Outward shift of the neighbours, gap between filled and empty levels, defect formation energy and maximum shift of a host atom of point defects in crystals that contain phosphorus, calculated values

Using r2SCAN in VASP, we calculated the outward shift of the neighbours, gap between filled and empty levels, defect formation energy and maximum shift of a host atom of 11 point defects in crystals that contain phosphorus, which the table below summarizes.

```
crystal	crystal structure	defect	mean outward shift of neighbours (Å)	gap between filled and empty levels (eV)	defect formation energy (eV)	max. shift of a host atom (Å)
Al3In2P5	R3m	Al vacancy (site 1 of 3), cell of 29 atoms	-0.6	0.0	4.41	2.21
Al5InAs5P	Cm	As vacancy (site 5 of 5), cell of 35 atoms	-0.2	0.3	3.81	0.93
Al2In3AsP4	Cm	P vacancy (site 2 of 4), cell of 29 atoms	-0.3	0.0	3.21	0.53
Al6As3PN2	P31m	N vacancy, cell of 35 atoms	0.0	0.0	4.01	0.53
Ga3In3AsP5	P3m1	P vacancy (site 4 of 5), cell of 35 atoms	-0.2	0.0	2.81	0.37
Al4As3P	Pmm2	As-on-Al antisite (next to 2 As and 2 P), cell of 32 atoms	0.1	0.5	2.83	0.19
AlInSbP	Pmm2	Al-on-In antisite, cell of 32 atoms	-0.1	0.6	-0.33	0.14
Al4In2As3P3	Cm	P-on-Al antisite (site 3 of 4), cell of 36 atoms	0.1	0.4	3.23	0.14
Ga2In2AsP3	R3m	P-on-As antisite, cell of 32 atoms	-0.1	0.7	-0.15	0.07
Al4SbAs2P	Pm	As-on-P antisite, cell of 32 atoms	0.1	1.3	0.10	0.06
Al2Ga4As3P3	Pm	Ga-on-Al antisite (site 2 of 2), cell of 24 atoms	0.0	1.5	0.42	0.01
```

Separating the 7 crystals that contain indium from the rest gives a mean gap between filled and empty levels of 0.3 eV for this group and 0.8 eV for the remainder. Where the gap between filled and empty levels is larger, the maximum shift of a host atom is usually smaller. The As vacancy in Al5InAs5P departs from this trend. Its gap between filled and empty levels is larger than that of the P vacancy in Ga3In3AsP5 (0.3 eV against 0.0 eV), yet its maximum shift of a host atom is larger (0.93 Å against 0.37 Å).